# Elastic constant C11 and Young's modulus of crystals of space group R32: calculated values

In the table that follows, 10 crystals of space group R32 are listed together with their elastic constant C11 and Young's modulus. These values were not measured but calculated, with MACE-MPA-0+D3(BJ) in MACE 0.3.16. Unlike the other columns, the mean atomic mass was not calculated but taken from the chemical formula.

| crystal | mean atomic mass (u) | C11 (GPa) | Young's modulus (GPa) |
|---|---|---|---|
| SrSc2B2O7 | 25.9 | 103.80 | 48.8 |
| SiO2 | 20.0 | 72.58 | 66.3 |
| AlGaSe3 | 66.7 | 119.35 | 69.9 |
| GeSnO3 | 47.9 | 206.67 | 92.1 |
| AlGaS3 | 38.6 | 160.08 | 97.8 |
| YSc3B4O12 | 23.0 | 270.12 | 111.2 |
| GaBiO3 | 65.3 | 243.38 | 112.3 |
| LuGaO3 | 58.5 | 306.38 | 195.0 |
| ScGaO3 | 32.5 | 315.79 | 208.6 |
| AlInO3 | 38.0 | 345.78 | 233.1 |

Among the crystals of the table, AlInO3 had the highest elastic constant C11, at 345.78 GPa, and SiO2 the lowest, at 72.58 GPa. As a tendency, the Young's modulus increased along with the elastic constant C11 across the table. An exception was found in SrSc2B2O7 and SiO2. Although the elastic constant C11 was higher for SrSc2B2O7 (103.80 GPa) than for SiO2 (72.58 GPa), the Young's modulus of SrSc2B2O7 was lower: 48.8 GPa against 66.3 GPa.